Below are 9 point defects in crystals that contain iodine with their distance to the site's neighbours and change in volume per atom. The values come from calculations with PBE+D3(BJ), run in VASP 6.6.1.

| crystal | crystal structure | defect | mean distance to neighbours (Å) | change in volume (%) |
|---|---|---|---|---|
| SbI4 | Imma | Pb-doped, cell of 30 atoms | 3.2172 | 1.52 |
| SbSeI | Pnma | 12.5% Pb | 3.0938 | 0.69 |
| CdI2 | P6_3mc | Se-doped, cell of 24 atoms | 2.7164 | -1.96 |
| NiIBr | R3m | S-doped, cell of 24 atoms | 2.3043 | -2.35 |
| MgI2 | CdI2 type | S-doped, cell of 27 atoms | 2.5102 | -1.05 |
| SbSI | Pnma | 12.5% Te | 3.0088 | -1.13 |
| YCI | C2/m | 12.5% Sc | 2.4817 | -1.34 |
| Mg2IBr3 | P3m1 | Na-doped, cell of 24 atoms | 2.8376 | -0.38 |
| InAgI4 | P-3m1 | S-doped, cell of 36 atoms | 2.5990 | -1.70 |

The distance to the site's neighbours ranges from 2.3043 Å for S-doped NiIBr to 3.2172 Å for Pb-doped SbI4. Where the change in volume per atom is larger, the distance to the site's neighbours is mostly larger as well. Not every pair fits. For S-doped MgI2 the change in volume per atom is -1.05 %, for Se-doped CdI2 it is -1.96 %, so S-doped MgI2 has the larger change in volume per atom. Its distance to the site's neighbours, 2.5102 Å, is still smaller than that of Se-doped CdI2, 2.7164 Å. Averaged over the 3 crystals that contain antimony, the distance to the site's neighbours is 3.1066 Å. For the others it is 2.5749 Å.